In this example, 18 crystals of space group P-6m2 are compared. Their elastic constant C33 and volume per atom were calculated with SevenNet-l3i5, using SevenNet.

```
crystal    C33 (GPa)  volume per atom (Å³)
Sc2AlBi3        59.0                 28.03
Y4Sb2S3         99.9                 27.91
AlGaIn2S6      112.2                 21.52
Zn3AsP         135.1                 20.61
MgTaInC        136.2                 16.75
In2CO          183.7                 15.75
Na2NbZnO4       50.4                 14.37
LuY2ScO6       199.9                 14.36
Ni4Si3Ge3      243.3                 13.91
Mn3Fe3Sn2      291.0                 13.70
Al3Cu5         214.4                 13.67
FeNiPt2        381.6                 13.57
Mo2AlC         408.9                 13.41
Sc2GaInO6      219.0                 12.38
Al2CuHgO4      300.0                 11.62
Co6NiPt        382.2                 11.51
VWC2           710.2                 11.41
Al2Co3Ni3      313.9                 11.36
```

A higher elastic constant C33 mostly goes with a smaller volume per atom in this table, but not in every case. An exception to this tendency is formed by AlGaIn2S6 and Na2NbZnO4. The elastic constant C33 of AlGaIn2S6 is higher (112.2 GPa against 50.4 GPa), yet its volume per atom (21.52 Å³) is larger than that of Na2NbZnO4 (14.37 Å³). A second case of this kind is given by Mo2AlC and Al2Co3Ni3. The elastic constant C33 is 408.9 GPa for Mo2AlC and 313.9 GPa for Al2Co3Ni3, so it is higher for Mo2AlC. The volume per atom, however, is 13.41 Å³ for Mo2AlC and 11.36 Å³ for Al2Co3Ni3, which means that it is larger for Mo2AlC.